Elastic constant C11, elastic constant C13 and longitudinal speed of sound for a set of crystals of space group P4/nmm

For 10 crystals of space group P4/nmm we computed the elastic constant C11, elastic constant C13 and longitudinal speed of sound at the EAM level in LAMMPS. The results are given in the following table.

```
crystal,C11 (GPa),C13 (GPa),longitudinal speed of sound (km/s)
TiTaCu,119.64,97.4,3.994
Ti2NiCu,126.28,104.5,5.110
Cu2Ag3,147.49,109.3,3.944
Ti2CoCu,126.46,110.8,5.126
CoCu,242.51,113.9,4.898
TiCuW,224.97,114.5,4.769
CoAg,209.39,121.9,4.495
NiPd,241.48,142.5,4.652
CoNiPd4,272.12,163.0,4.837
CoNiPt,292.04,175.1,4.309
```

The elastic constant C13 and the longitudinal speed of sound appear unrelated in this table, at least in any clear way. The longitudinal speed of sound is highest for Ti2CoCu (5.126 km/s) and lowest for Cu2Ag3 (3.944 km/s). The elastic constant C13 barely differs between Cu2Ag3 (109.3 GPa) and Ti2CoCu (110.8 GPa), yet the longitudinal speed of sound is 3.944 km/s for the first and 5.126 km/s for the second.